## The substitution energy and distance to the site's neighbours of arsenic-doped crystals

Here we have 16 arsenic-doped crystals. For each one the table gives the substitution energy and distance to the site's neighbours. These are calculated values, from PET-OMat-S runs in UPET.

| crystal | crystal structure | defect | substitution energy (eV) | mean distance to neighbours (Å) |
|---|---|---|---|---|
| GaN | zinc blende | As-doped, cell of 54 atoms | 3.3 | 2.26 |
| MoN | P6_3mc | As-doped, cell of 48 atoms | 4.3 | 2.26 |
| HfNi2Si2 | I4/mmm | As-doped, cell of 45 atoms | 0.7 | 2.33 |
| Zn3HgS4 | Pm | As-doped, +2% biaxial strain in the (010) plane, cell of 32 atoms | 2.0 | 2.41 |
| Si4Ge | R3m | As-doped, cell of 30 atoms | 0.3 | 2.44 |
| Si | Ia-3 | As-doped, cell of 64 atoms | 0.2 | 2.46 |
| AlRu | CsCl type | As-doped, cell of 32 atoms | 0.3 | 2.55 |
| Ge | diamond | As-doped, cell of 54 atoms | 0.1 | 2.55 |
| Ge4Se3S | – | As-doped, sheet, cell of 32 atoms | 1.1 | 2.56 |
| MgHgS2 | R3m | As-doped, cell of 28 atoms | 2.5 | 2.58 |
| CoNi2Si6 | P-3m1 | As-doped, cell of 36 atoms | 0.9 | 2.59 |
| Cd2TeSe | R3m | As-doped, cell of 28 atoms | 1.5 | 2.62 |
| W3Si5Ge | Cm | As-doped, cell of 27 atoms | 1.1 | 2.68 |
| W4Si7Ge | Amm2 | As-doped, cell of 24 atoms | 1.1 | 2.69 |
| GeSn | P3m1 | As-doped, cell of 24 atoms | 0.1 | 2.69 |
| ScIn3S6 | R3 | As-doped, cell of 30 atoms | 2.0 | 2.72 |

In this table, knowing the substitution energy of a crystal tells you little about its distance to the site's neighbours. The two are not clearly linked. Compare two groups. Group one: the 6 crystals that contain germanium, with a mean substitution energy of 0.6 eV. Group two: the rest, with 1.8 eV.